### Computed density and volume per atom for crystals that contain tungsten

The table lists density and volume per atom for 19 crystals that contain tungsten. We compute all values with PBEsol in VASP.

| crystal | structure | density (g/cm³) | volume per atom (Å³) |
|---|---|---|---|
| BaCaW2S8 | I-4 | 4.4 | 25.410 |
| WSbAs3 | R-3c | 8.5 | 20.733 |
| PdWS4 | Imma | 6.0 | 19.247 |
| Ta2WMo2 | I4mm | 15.1 | 16.201 |
| Ta2W2Mo3 | C2/m | 15.1 | 16.020 |
| WMoO6 | Cmmm | 5.2 | 14.986 |
| W3SnC | Pm-3m | 15.4 | 14.685 |
| Pt3Ir5WMo7 | Pm | 17.0 | 14.679 |
| Al4Ni2W3 | C222 | 10.2 | 14.045 |
| NbW3Si7Ge | Imm2 | 9.2 | 13.808 |
| W2MoSi5Ge | C2 | 9.2 | 13.549 |
| K2WSnO6 | Fm-3m | 6.2 | 12.701 |
| TiTaCo12W2 | Amm2 | 12.1 | 11.195 |
| Ta3W2MoN6 | P3 | 13.7 | 11.024 |
| MnWO4 | Cmmm | 7.8 | 10.689 |
| ZrW2N3 | P-3m1 | 13.1 | 10.547 |
| VWO4 | Pnc2 | 8.0 | 10.361 |
| TiW2N3 | I4/mmm | 12.9 | 9.846 |
| WMoB4 | P-6m2 | 9.9 | 9.050 |

We find no clear link between the density and the volume per atom for these crystals. We compute density as mean atomic mass over volume per atom. For a mass in u and a volume in Å³, the factor 1.6605 converts the result to g/cm³.